Maximum atomic spin moment and density of states near the Fermi level of point defects in crystals that contain cobalt

For 11 point defects in crystals that contain cobalt, the maximum atomic spin moment and density of states near the Fermi level were computed at the PBEsol level in FLEUR and are listed here. Before these calculations, all structures had already been relaxed with PBE.

```
crystal     crystal structure                      defect  max. spin moment of an atom (μB)  DOS within 0.4 eV of the Fermi level (states/eV per atom)
TaCo6W                  P-6m2                    16.7% Ni                              0.39                                                      0.863
Al4CoRhRu2             P4/mmm                      25% Mo                              0.60                                                      0.602
Co2B                   I4/mcm                       25% C                              1.03                                                      1.040
Co                        fcc  Cu-doped, cell of 27 atoms                              1.69                                                      1.129
Co2Pd               CdI2 type                      25% Zn                              1.87                                                      1.032
FeCoMo4B4                P4/m                      25% Ga                              1.92                                                      0.704
Mn3Co3Ge2                Amm2                      25% Zn                              1.99                                                      1.188
Zr2FeCo3                 R-3m                      25% Na                              2.20                                                      1.099
LiCoO2                 P4/mmm                       25% F                              2.46                                                      0.734
CoIr                   P4/nmm                      25% Mn                              2.59                                                      1.264
Al3FeCo4                Im-3m  Pt-doped, cell of 32 atoms                              2.70                                                      0.585
```

In this table, the density of states near the Fermi level and the maximum atomic spin moment showed no clear relation to each other. At the top of the range for maximum atomic spin moment was Pt-doped Al3FeCo4 with 2.70 μB. At the bottom was TaCo6W with 16.7% Ni with 0.39 μB. Averaged over the 3 crystals that contain iron, the maximum atomic spin moment was 2.27 μB. For the remaining crystals the mean was 1.58 μB.